Point defects in crystals that contain lead: calculated maximum gap near the Fermi level and distance to the site's neighbours

For 14 point defects in crystals that contain lead, the maximum gap near the Fermi level and distance to the site's neighbours given below were computed with VASP at the r2SCAN level.

```
crystal,crystal structure,defect,max. gap near the Fermi level (eV),mean distance to neighbours (Å)
SnPb4S5,Immm,25% Li,0.4,2.8333
Sn2Pb4Te5Se,P3m1,"Sb-doped, cell of 36 atoms",0.6,3.0709
Mg2Pb4SeS5,P3m1,"Au-doped, cell of 36 atoms",1.0,2.9498
Sn4Pb2Se3S3,Pm,12.5% Sb,0.6,2.9270
PbTe,rock salt,"I-doped, cell of 32 atoms",0.9,3.4080
PbS,rock salt,"Mn-doped, cell of 32 atoms",0.7,2.7837
GePbTeS,R3m,14.3% As,0.7,2.5694
PbSe,rock salt,"Bi-doped, cell of 32 atoms",0.5,3.0202
PbTiO3,P4mm,"Se-doped, cell of 30 atoms",1.1,2.5185
Pb5Se4S,R-3m,"Al-doped, cell of 30 atoms",0.9,2.6632
SrTi2PbO6,Pmm2,16.7% N,1.2,2.0621
PbAs2O6,P-31m,"Sn-doped, cell of 27 atoms",2.7,2.0581
Pb2SeS,C2/m,6.25% Al,0.9,2.5936
ZrTi2Pb3O9,Pm,11.1% N,2.1,2.1197
```

The distance to the site's neighbours ranges from 2.0581 Å for Sn-doped PbAs2O6 to 3.4080 Å for I-doped PbTe. Crystals with a larger maximum gap near the Fermi level tend to have a smaller distance to the site's neighbours.

This tendency is not without exceptions. Although I-doped PbTe has the larger maximum gap near the Fermi level (0.9 eV against 0.4 eV for SnPb4S5 with 25% Li), its distance to the site's neighbours of 3.4080 Å is larger than that of SnPb4S5 with 25% Li, 2.8333 Å. The mean distance to the site's neighbours is 2.1896 Å for the 4 crystals that contain oxygen and 2.8819 Å for all others.